## Listing of shear modulus, maximum zone-centre phonon frequency without LO shift and elastic constant C33 for crystals of space group P3m1

Runs with MACE-MPA-0 in MACE give the shear modulus, maximum zone-centre phonon frequency without LO shift and elastic constant C33 of 12 crystals of space group P3m1 shown below. The atomic mass column needs no calculation. Each value derives from the formula.

```
crystal      shear modulus (GPa)  mean atomic mass (u)  max. phonon at Γ, no LO shift (cm⁻¹)  C33 (GPa)
Al5GaAs3N3                    36                 39.28                                   726     207.30
PtSiSnC                       22                 88.47                                   686     286.58
GaBPN                         60                 31.38                                   594     229.46
TaNbN                         60                 95.95                                   529     453.63
GaInSbN                       20                 80.08                                   457     113.61
NbWC                          66                 96.25                                   446     402.61
AlIn2Sb2P                     20                 88.52                                   384      84.25
Ga4In4As5P3                   27                 75.36                                   337     124.19
In8Sb3As3P2                   20                 98.16                                   315      90.53
Zn3HgSe2S2                    24                 77.35                                   301     108.53
EuAl2GaAs                     14                 70.11                                   270      60.05
In3NiAg                       24                102.20                                   178     116.94
```

Crystals with a higher elastic constant C33 tend to have a higher shear modulus as well. Not every pair follows the rule. The elastic constant C33 of PtSiSnC is higher than that of Ga4In4As5P3, 286.58 GPa against 124.19 GPa, yet its shear modulus, 22 GPa, is lower than that of Ga4In4As5P3, 27 GPa. The mean shear modulus is 22 GPa for the 5 crystals that contain indium and 40 GPa for all others. Of all entries, EuAl2GaAs shows the lowest shear modulus, 14 GPa, and NbWC the highest shear modulus, 66 GPa.